### Band gaps in crystals of three elements, computed values

Using GPAW 26.7.0 with PBEsol+D3, band gaps were calculated for 9 crystals of three elements. The table gives the results. Relaxation of the structures was done separately, with PBE, before the runs listed here. No calculation lies behind the mean atomic mass. It is fixed by the composition in the formula.

```
crystal   structure  band gap (eV)  mean atomic mass (u)
GaPO4        P3_121           4.37                 27.45
CaMgC4           Cm           1.98                 18.74
CdZnS2          R3m           1.12                 60.48
CaMg2Bi2      P-3m1           0.37                101.33
AlIn2N3       I-4m2           0.36                 49.77
In2Te2S          Cm           0.00                103.38
GePb2C         P3m1           0.00                124.76
In8SbN7          Cm           0.00                 71.15
InCu2Ag      P4/mmm           0.00                 87.45
```

The band gap mostly runs against the mean atomic mass here, with some exceptions. Compare CaMg2Bi2 with In8SbN7. The mean atomic mass of CaMg2Bi2 is 101.33 u, that of In8SbN7 71.15 u, and yet the band gap of CaMg2Bi2 (0.37 eV) is larger than that of In8SbN7 (0.00 eV).